All entries are calculated values: the work function and surface energy of 10 films with (11-20) faces that contain antimony, computed with PBE using SIESTA 5.4.2.

| crystal | crystal structure | film | work function (eV) | surface energy (J/m²) |
|---|---|---|---|---|
| AlBSbAs(11-20) | R3m | 5.8 Å | 4.820 | 0.818 |
| NbSbF(11-20) | R3m | 4.6 Å | 3.659 | 0.406 |
| In2SbAs(11-20) | R-3m | 4.1 Å | 4.561 | 0.348 |
| WMoSb2(11-20) | P-6m2 | 3.6 Å | 4.634 | 1.413 |
| InAu2SnSb2(11-20) | R3m | 4.8 Å | 4.142 | 0.438 |
| InSb2P3(11-20) | P-6m2 | 7.0 Å | 4.404 | 0.171 |
| Y2Pt2BiSb(11-20) | R3m | 9.4 Å | 3.309 | 1.131 |
| AlInSbN(11-20) | P3m1 | 5.9 Å | 4.625 | 0.385 |
| CrSb(11-20) | NiAs type | 8.0 Å | 4.473 | 1.038 |
| MgZrSb2(11-20) | R-3m | 6.0 Å | 4.193 | 0.913 |

Within this set, the surface energy gives no useful indication of the work function. Among these crystals, AlBSbAs(11-20) has the largest work function (4.820 eV) and Y2Pt2BiSb(11-20) the smallest work function (3.309 eV).